Table of transverse speed of sound, Poisson's ratio, shear modulus and band gap: crystals that contain oxygen

The transverse speed of sound, Poisson's ratio, shear modulus and band gap below were calculated for 6 crystals that contain oxygen with r2SCAN, using VASP.

| crystal | transverse speed of sound (km/s) | Poisson's ratio | shear modulus (GPa) | band gap (eV) |
|---|---|---|---|---|
| TiSi3O8 (Cmmm) | 6.6 | 0.2337 | 186 | 2.228 |
| SeO3 (R-3c) | 5.1 | 0.1202 | 146 | 1.171 |
| AlGa3O6 (R3) | 4.5 | 0.2901 | 118 | 4.137 |
| Sc3GaO (Pm-3m) | 4.0 | 0.2364 | 72 | 0.000 |
| Sr2LuFeO6 (Fm-3m) | 3.6 | 0.2773 | 84 | 0.717 |
| NiCuO2 (Pmmm) | 2.5 | 0.4017 | 39 | 0.000 |

Crystals with a higher shear modulus mostly have a larger band gap as well. Compare TiSi3O8 with AlGa3O6. With 186 GPa, TiSi3O8 has the higher shear modulus (against 118 GPa), yet its band gap of 2.228 eV is smaller than the 4.137 eV of AlGa3O6.